Maximum atomic spin moment and maximum gap near the Fermi level for point defects in crystals that contain oxygen

The values in the table are not measured but calculated: maximum atomic spin moment and maximum gap near the Fermi level for 9 point defects in crystals that contain oxygen, obtained with HLE17 in VASP. The crystal structures used here had been relaxed beforehand with r2SCAN.

| crystal | crystal structure | defect | max. spin moment of an atom (μB) | max. gap near the Fermi level (eV) |
|---|---|---|---|---|
| V2O5 | Pmmn | P-doped, cell of 28 atoms | 1.66 | 0.61 |
| Ni2SiO4 | spinel | 12.5% C | 1.61 | 0.91 |
| Ca2SnO4 | Pbam | C-doped, cell of 56 atoms | 0.93 | 2.49 |
| Ag3SeNO3 | R3c | Ge-doped, cell of 32 atoms | 0.75 | 0.74 |
| LaTaO4 | Cmc2_1 | Ba-doped, cell of 24 atoms | 0.52 | 2.00 |
| AlCuO2 | P6_3/mmc | Pd-doped, cell of 32 atoms | 0.50 | 1.39 |
| CdSiSnO5 | C2/c | Ga-doped, cell of 32 atoms | 0.25 | 2.66 |
| SrO2 | Cmcm | K-doped, cell of 36 atoms | 0.22 | 3.61 |
| MgTiO3 | R3c | In-doped, cell of 40 atoms | 0.16 | 3.04 |

The maximum gap near the Fermi level ranges from 0.61 eV for P-doped V2O5 up to 3.61 eV for K-doped SrO2. If we order the crystals by maximum gap near the Fermi level, the maximum atomic spin moment mostly falls along the list. Check C-doped Ca2SnO4 and Pd-doped AlCuO2 for yourself. C-doped Ca2SnO4 has the larger maximum gap near the Fermi level (2.49 eV, against 1.39 eV for Pd-doped AlCuO2), yet its maximum atomic spin moment (0.93 μB) is larger than that of Pd-doped AlCuO2 (0.50 μB).